The values in the following table are the mean nearest-neighbour distance, Poisson's ratio and elastic constant C11 of 8 crystals of space group P-6m2. I obtained them from optB88-vdW calculations carried out in CP2K.

| crystal | mean nearest-neighbour distance (Å) | Poisson's ratio | C11 (GPa) |
|---|---|---|---|
| InSe | 2.6978 | 0.2812 | 59.8 |
| GaInSe2 | 2.5921 | 0.2636 | 70.8 |
| WMoTe4 | 2.7675 | 0.2194 | 119.4 |
| SiGe | 2.4202 | 0.1921 | 153.4 |
| TaReS4 | 2.4406 | 0.3101 | 162.5 |
| ReWSe2S2 | 2.4955 | 0.2426 | 164.5 |
| WMoSe4 | 2.5631 | 0.2393 | 171.2 |
| NbMoN2 | 2.2136 | 0.2633 | 565.8 |

A larger mean nearest-neighbour distance mostly goes with a lower elastic constant C11 in this table. The elastic constant C11 of WMoSe4 is higher than that of SiGe (171.2 GPa against 153.4 GPa), even though WMoSe4 has the larger mean nearest-neighbour distance (2.5631 Å against 2.4202 Å). The mean nearest-neighbour distance ranges from 2.2136 Å for NbMoN2 to 2.7675 Å for WMoTe4.